For 10 crystals that contain lanthanum, the following table gives the band gap on the k-point mesh and formation energy. These values come from calculations with PBE+U, carried out in VASP. Zero stands for any gap under 0.1 eV.

\begin{tabular}{lrrr}
\hline
crystal & structure & gap on the k-point mesh (eV) & formation energy (eV/atom) \\
\hline
LaNi3B4O12 & R32 & 0.0 & -2.27 \\
La2GdCd2As6 & C2/m & 0.0 & -0.86 \\
SrLaMn3O7 & P2\_1 & 0.9 & -2.56 \\
NaLaNi6O8 & R-3 & 1.4 & -1.37 \\
La3FeSnO8 & Cmcm & 1.7 & -3.01 \\
Ca2LaVO6 & P2\_1/c & 1.8 & -3.13 \\
NaLa4CoO8 & Cmmm & 2.1 & -3.12 \\
LaCrSeO6 & P-31c & 2.1 & -2.33 \\
SrLa2MnO5 & I4/mcm & 2.7 & -3.19 \\
BaLa2Fe2O7 & I4/mmm & 2.9 & -2.91 \\
\hline
\end{tabular}

On the whole, the formation energy and the band gap on the k-point mesh move in opposite directions: where the formation energy is higher, the band gap on the k-point mesh is mostly smaller, with some exceptions. Compare BaLa2Fe2O7 with Ca2LaVO6: BaLa2Fe2O7 has the higher formation energy, -2.91 eV/atom against -3.13 eV/atom, while its band gap on the k-point mesh of 2.9 eV is larger than the 1.8 eV of Ca2LaVO6. Likewise, LaCrSeO6 has a higher formation energy than La3FeSnO8, at -2.33 eV/atom compared with -3.01 eV/atom, and yet the band gap on the k-point mesh of LaCrSeO6 (2.1 eV) is larger than that of La3FeSnO8 (1.7 eV). The formation energy ranges from -3.19 eV/atom for SrLa2MnO5 up to -0.86 eV/atom for La2GdCd2As6, so these two crystals mark the lowest and the highest formation energy in the table.